The change in volume per atom and distance to the site's neighbours of molybdenum-doped crystals

This section collects the change in volume per atom and distance to the site's neighbours of 14 molybdenum-doped crystals. Every value was obtained from PBEsol calculations carried out in the unnamed plane-wave code.

| crystal | crystal structure | defect | change in volume (%) | mean distance to neighbours (Å) |
|---|---|---|---|---|
| Nb2Ni | I4/mcm | Mo-doped, cell of 24 atoms | -0.6 | 2.95 |
| V3Pt | Pm-3n | Mo-doped, cell of 32 atoms | 0.6 | 2.79 |
| Ta2RuW | P4/mmm | Mo-doped, cell of 32 atoms | -0.3 | 2.74 |
| VIr3 | Cu3Au type | Mo-doped, cell of 32 atoms | 0.6 | 2.70 |
| MgSe | zinc blende | Mo-doped, cell of 54 atoms | 0.0 | 2.57 |
| ZrB2 | P6/mmm | Mo-doped, cell of 54 atoms | -0.9 | 2.50 |
| Ge | diamond | Mo-doped, cell of 54 atoms | 0.2 | 2.47 |
| Si | Cmcm | Mo-doped, cell of 36 atoms | 0.9 | 2.42 |
| ZnSnP2 | I-42d | Mo-doped, cell of 40 atoms | -1.0 | 2.35 |
| Cu2ZnSnS4 | I-4 | Mo-doped, cell of 32 atoms | 0.9 | 2.29 |
| ZrTi4N5 | C2/m | Mo-doped, cell of 30 atoms | 0.3 | 2.18 |
| TaNb5N6 | Cm | Mo-doped, cell of 36 atoms | -0.3 | 2.17 |
| HfO2 | P2_1/c | Mo-doped, cell of 24 atoms | -1.0 | 2.10 |
| RuO2 | P4_2/mnm | Mo-doped, cell of 24 atoms | 1.3 | 1.95 |

Comparing the distance to the site's neighbours with the change in volume per atom across the table reveals no clear trend. At 2.95 Å, the distance to the site's neighbours of Mo-doped Nb2Ni is largest among these crystals, and at 1.95 Å, that of Mo-doped RuO2 is smallest.